The table lists defect formation energy, maximum shift of a host atom and outward shift of the neighbours for 19 point defects in crystals that contain platinum, calculated with MACE-MPA-0 in MACE 0.3.16.

| crystal | crystal structure | defect | defect formation energy (eV) | max. shift of a host atom (Å) | mean outward shift of neighbours (Å) |
|---|---|---|---|---|---|
| CsPt2Se3 | R-3m | Pt vacancy (6-fold site), cell of 23 atoms | 2.7 | 0.81 | 0.24 |
| PtSn2Se3S3 | – | S-on-Sn antisite (next to 3 S and 3 Se), sheet, cell of 27 atoms | 2.5 | 0.16 | -0.10 |
| LiMgPtSn | F-43m | Pt vacancy, cell of 31 atoms | 2.4 | 0.08 | -0.06 |
| SrPtGe3 | I4mm | Pt vacancy, cell of 24 atoms | 2.3 | 0.16 | -0.13 |
| Na2PtC2 | P-3m1 | Pt vacancy, cell of 29 atoms | 2.2 | 0.13 | -0.02 |
| SrPt2 | cubic Laves | Pt vacancy, cell of 23 atoms | 2.1 | 0.06 | 0.01 |
| InPt5P | P4/mmm | In-on-P antisite, cell of 28 atoms | 2.0 | 0.15 | 0.15 |
| Mg2AgPt | P4/mmm | Mg vacancy, cell of 31 atoms | 1.9 | 0.10 | -0.04 |
| Co2PdPtSi4 | Pm | Si-on-Pd antisite, cell of 32 atoms | 1.9 | 0.16 | 0.00 |
| GaInPt | half-Heusler | Pt vacancy, cell of 23 atoms | 1.8 | 0.29 | -0.09 |
| PdPtSiGe | Pmc2_1 | Pd vacancy, cell of 31 atoms | 1.6 | 0.24 | -0.09 |
| Pd3Pt | Cu3Au type | Pt vacancy, cell of 31 atoms | 1.4 | 0.03 | -0.03 |
| MnPt8 | I4/mmm | Pt vacancy (next to 1 Mn and 11 Pt), cell of 26 atoms | 1.3 | 0.07 | -0.05 |
| CoCuPt2 | Pmmm | Cu vacancy, cell of 31 atoms | 1.2 | 0.04 | -0.03 |
| Fe2Co2NiPt | P4mm | Ni vacancy, cell of 23 atoms | 1.0 | 0.08 | -0.04 |
| HfPtSi2 | Pmn2_1 | Hf-on-Pt antisite, cell of 32 atoms | 0.4 | 0.70 | 0.07 |
| AlPt | P2_13 | Al vacancy, cell of 31 atoms | 0.1 | 0.07 | 0.01 |
| PtSb | NiAs type | Pt vacancy, cell of 31 atoms | -0.2 | 0.17 | -0.06 |
| Na2PtO2 | Immm | Na-on-Pt antisite, −1.2% biaxial strain in the (001) plane, cell of 35 atoms | -1.1 | 0.15 | 0.15 |

The largest outward shift of the neighbours in the table belongs to the Pt vacancy in CsPt2Se3 (0.24 Å), the smallest to the Pt vacancy in SrPtGe3 (-0.13 Å). Outward shift of the neighbours and defect formation energy show no clear relation in this table. The defects are treated as neutral, with energies for atom exchange against the pure elements.